Results for crystals of space group P4/nmm: density, Young's modulus and maximum zone-centre phonon frequency without LO shift

In this round I calculated density, Young's modulus and maximum zone-centre phonon frequency without LO shift for 11 crystals of space group P4/nmm using VASP 6.6.1 with r2SCAN, and I list the values here.

| crystal | density (g/cm³) | Young's modulus (GPa) | max. phonon at Γ, no LO shift (cm⁻¹) |
|---|---|---|---|
| ThSbTe | 8.8 | 92.47 | 149.40 |
| ZrSiSe | 5.9 | 140.78 | 344.32 |
| Mg2Ge | 3.3 | 83.72 | 316.59 |
| KCdBi | 5.9 | 29.09 | 129.81 |
| WO3 | 6.9 | 248.12 | 1055.89 |
| KMgBi | 4.5 | 35.32 | 252.53 |
| KMgSb | 3.2 | 39.85 | 269.32 |
| ZrAg | 8.3 | 133.68 | 211.78 |
| NbSiAs | 6.7 | 239.86 | 413.24 |
| NbSiBi | 9.3 | 206.18 | 365.76 |
| SrMgSi | 3.0 | 82.62 | 306.19 |

Of the crystals in the table, WO3 has the highest Young's modulus (248.12 GPa) and KCdBi the lowest Young's modulus (29.09 GPa). As far as I can see, the maximum zone-centre phonon frequency without LO shift tends to follow the Young's modulus: where the Young's modulus is higher, the maximum zone-centre phonon frequency without LO shift is usually higher too. The trend fails for ThSbTe and KMgSb. ThSbTe leads in Young's modulus, 92.47 GPa to 39.85 GPa, and yet its maximum zone-centre phonon frequency without LO shift of 149.40 cm⁻¹ is lower than the 269.32 cm⁻¹ of KMgSb. Among the crystals that contain potassium, 3 in all, the Young's modulus averages 34.75 GPa, against 153.43 GPa for the others.